Below are 17 films with (001) faces with their ionisation energy, minimum direct gap and electron affinity. All values were calculated with HSE06@PBE in GPAW. I should mention that the crystal structures were relaxed beforehand with PBE, not with the method used here.

| crystal | crystal structure | film | ionisation energy (eV) | minimum direct gap (eV) | electron affinity (eV) |
|---|---|---|---|---|---|
| NaSb(001) | P2_1/c | 11.2 Å | 3.83 | 1.365 | 2.52 |
| WPbO4(001) | I4_1/a | 6.1 Å | 8.28 | 4.981 | 3.35 |
| CdAs(001) | Pbca | 8.2 Å | 4.93 | 1.224 | 3.74 |
| Na4SnS4(001) | P-42_1c | 10.5 Å | 6.64 | 3.036 | 3.61 |
| Bi2Se3(001) | Pnma | 17.1 Å | 5.69 | 1.674 | 4.15 |
| BaI2(001) | Pnma | 10.8 Å | 7.28 | 5.070 | 2.24 |
| SnSe2(001) | Fd-3m | 11.1 Å | 6.17 | 0.887 | 5.28 |
| MgGeO3(001) | C2/m | 11.9 Å | 8.48 | 4.280 | 4.29 |
| Mg2ZnO3(001) | Immm | 18.1 Å | 5.80 | 3.111 | 2.69 |
| Si3Ge(001) | C2/m | 13.4 Å, H-capped | 5.09 | 1.823 | 3.44 |
| MgO(001) | rock salt | 8.5 Å | 6.53 | 5.047 | 1.48 |
| ZnWO4(001) | P2/c | 5.0 Å | 9.10 | 5.736 | 3.37 |
| ZnSb(001) | Pbca | 12.3 Å | 4.84 | 1.038 | 4.16 |
| TeO2(001) | P2_12_12_1 | 8.8 Å | 7.89 | 4.205 | 3.76 |
| PbSeO3(001) | P2_1/m | 12.8 Å | 6.75 | 4.455 | 2.30 |
| Si(001) | Cmcm | 19.1 Å, H-capped | 4.73 | 1.162 | 3.63 |
| NaBr(001) | rock salt | 15.1 Å | 7.25 | 5.259 | 2.00 |

There is a general tendency for the ionisation energy to be higher where the minimum direct gap is larger. NaSb(001) goes against this: its minimum direct gap is larger than that of SnSe2(001) (1.365 eV against 0.887 eV), yet its ionisation energy is lower (3.83 eV against 6.17 eV).